# The formation energy and volume per atom of crystals that contain aluminium

This table collects calculated formation energy and volume per atom for 10 crystals that contain aluminium. The calculations were carried out in VASP 6.6.1 with LDA. The mean atomic mass is fixed by the formula, so it is not one of the calculated results.

```
crystal	structure	formation energy (eV/atom)	volume per atom (Å³)	mean atomic mass (u)
Al2GaIn5Sb8	Imm2	-0.093	31.634	104.49
Al3Ga3Sb5P	P3m1	-0.157	26.796	77.49
Al2Au2PdSb	P-4m2	-0.169	19.446	112.68
Al2PN	P-6m2	-0.069	15.846	24.74
Ti2AlGa	Pmm2	-0.491	14.968	48.11
Al8CoNi3	C2/m	-0.452	14.478	37.57
Al6Co2Ni	P-3m1	-0.390	14.399	37.61
NbCrAlC	P6_3mc	-0.350	12.367	45.97
YSc2AlN4	I-4m2	-1.871	11.237	32.73
YAl3N4	I4/mmm	-1.427	10.004	28.23
```

The volume per atom ranges from 10.004 Å³ for YAl3N4 up to 31.634 Å³ for Al2GaIn5Sb8. Crystals whose volume per atom is larger mostly turn out to have a higher formation energy as well. One exception concerns Ti2AlGa and NbCrAlC. The volume per atom is larger for Ti2AlGa (14.968 Å³) than for NbCrAlC (12.367 Å³), while the formation energy of Ti2AlGa, at -0.491 eV/atom, is lower than that of NbCrAlC, at -0.350 eV/atom. Averaged over the 3 crystals that contain antimony, the volume per atom is 25.959 Å³, compared with 13.328 Å³ for the rest. Whether each of these crystals can be made is not something this type of calculation can show, and some of them exist only on paper.